Each row of the table is one of 19 point defects in crystals that contain sulfur. The columns give the change in volume per atom and distance to the site's neighbours from PBE calculations. CP2K 2026.2 was used for all of them.

| crystal | crystal structure | defect | change in volume (%) | mean distance to neighbours (Å) |
|---|---|---|---|---|
| ZnHgS2 | P3m1 | 11.1% Ga | -0.476 | 2.34 |
| IrS2 | Pa-3 | Ru-doped, cell of 24 atoms | -0.509 | 2.36 |
| AlCuSeS | R3m | 14.3% Pt | 0.629 | 2.42 |
| ZnCdSeS | Pmm2 | P-doped, cell of 32 atoms | 0.104 | 2.43 |
| OsS2 | Pa-3 | 25% Ta | 6.109 | 2.45 |
| LaCuSO | P4/nmm | 25% As | 2.345 | 2.47 |
| Ti2CuS4 | spinel | 12.5% As | 1.987 | 2.49 |
| ReTeS | F-43m | 25% As | 0.434 | 2.50 |
| GeS | R3m | 12.5% Sb, −3% biaxial strain in the (0001) plane | 6.514 | 2.73 |
| PtSnS | P2_13 | 12.5% I | 4.023 | 2.77 |
| HfSn3S8 | R-3m | 12.5% Cl | 3.623 | 2.83 |
| HfSiS | P4/nmm | Pb-doped, −1% biaxial strain in the (001) plane, cell of 24 atoms | 3.457 | 2.88 |
| NaLuS2 | R-3m | Cd-doped, cell of 28 atoms | 0.905 | 2.94 |
| KIn2AgS4 | I-4 | 25% Cl | -5.109 | 2.96 |
| PbS | rock salt | As-doped, cell of 32 atoms | -0.623 | 2.98 |
| KYS2 | R-3m | 25% As | 3.046 | 3.00 |
| SnPbSeS | R3m | In-doped, cell of 28 atoms | -1.607 | 3.03 |
| SrS | rock salt | Ba-doped, cell of 32 atoms | 1.345 | 3.13 |
| Pb3TeS2 | P-3m1 | Cl-doped, cell of 24 atoms | -0.675 | 3.25 |

The change in volume per atom does not follow the distance to the site's neighbours in any clear way. Neither rises nor falls with the other. Split the table into two groups. The 3 crystals that contain lead average 3.09 Å in distance to the site's neighbours. The rest average 2.67 Å.